For 7 crystals that contain germanium, the formation energy, volume per atom and bulk modulus were calculated with PET-OMat-S in UPET 0.3.1. The results are given in the following table.

| crystal | formation energy (eV/atom) | volume per atom (Å³) | bulk modulus (GPa) |
|---|---|---|---|
| Si3Ge10Sn3 (Imm2) | 0.0538 | 25.411 | 53.85 |
| AuPtGe8 (C222) | -0.0014 | 19.057 | 73.12 |
| La2Zn3NiPd3Ge3 (P3m1) | -0.5790 | 18.381 | 91.20 |
| ZnFeRuGe (I4/mmm) | 0.0005 | 13.274 | 135.15 |
| Zn2FeRu3Ge2 (I4mm) | -0.0522 | 13.679 | 154.91 |
| Pt5RuSi5Ge (Pm) | -0.5453 | 14.859 | 176.67 |
| WMoSi2Ge2 (I4_1md) | -0.1851 | 14.493 | 180.17 |

The bulk modulus tends to decrease as the volume per atom increases. Crystals whose volume per atom is larger mostly show a lower bulk modulus. One exception is Pt5RuSi5Ge, compared with ZnFeRuGe. Although the volume per atom of Pt5RuSi5Ge is larger (14.859 Å³ against 13.274 Å³), its bulk modulus (176.67 GPa) is higher than that of ZnFeRuGe (135.15 GPa).

A mean bulk modulus of 155.58 GPa is obtained for the 3 crystals that contain ruthenium, against 99.58 GPa for all others. At 180.17 GPa, the bulk modulus of WMoSi2Ge2 is the highest in this set. That of Si3Ge10Sn3, at 53.85 GPa, is the lowest.